Calculated band gap and formation energy of crystals that contain sodium

For 15 crystals that contain sodium, the band gap and formation energy were calculated with PBEsol using VASP 6.6.1, and the results are collected in the following table. The mean atomic mass listed in the table is obtained from the formula, not from the calculations.

| crystal | band gap (eV) | formation energy (eV/atom) | mean atomic mass (u) |
|---|---|---|---|
| NaIO4 (I4_1/a) | 1.8 | -0.77 | 36 |
| NaHg2 (cubic Laves) | 0.0 | -0.19 | 141 |
| Na4SrCO (P-6m2) | 0.0 | 0.13 | 30 |
| NaSn2 (I4/mmm) | 0.0 | -0.13 | 87 |
| NaH3SO5 (Cc) | 5.6 | -1.47 | 14 |
| Na4SnO3 (Cc) | 1.8 | -1.44 | 32 |
| Na2Al3AgO6 (C2/c) | 2.1 | -2.37 | 28 |
| Na3LiCl4 (P-43m) | 4.9 | -1.76 | 27 |
| NaGaTe2 (P4/mmm) | 0.0 | -0.29 | 87 |
| Na2Nb4O11 (C2/m) | 2.7 | -2.64 | 35 |
| Na2F3 (R-3c) | 0.0 | -2.02 | 21 |
| Na3LiAl4O8 (C2) | 3.8 | -2.65 | 19 |
| NaCu2SbS4 (I-42m) | 0.3 | -0.40 | 50 |
| NaAu2Sb (Heusler) | 0.0 | -0.16 | 135 |
| NaBiS2 (I4_1/amd) | 0.8 | -0.75 | 74 |

At 0.13 eV/atom, the formation energy of Na4SrCO is highest among these crystals, and at -2.65 eV/atom, that of Na3LiAl4O8 is lowest. The formation energy and the band gap broadly move in opposite directions. Where the formation energy is higher, the band gap is usually smaller. The trend does not hold for every pair. For NaBiS2 the formation energy is -0.75 eV/atom, higher than the -2.02 eV/atom of Na2F3, but the band gap of NaBiS2 is 0.8 eV, which is larger than the 0.0 eV found for Na2F3. NaH3SO5 and Na2Al3AgO6 also go against the tendency. Although the formation energy of NaH3SO5 is higher (-1.47 eV/atom compared with -2.37 eV/atom for Na2Al3AgO6), its band gap of 5.6 eV is larger than the 2.1 eV found for Na2Al3AgO6. Taking the 7 crystals that contain oxygen as one group, their mean formation energy comes to -1.60 eV/atom, against -0.71 eV/atom for all other crystals in the table.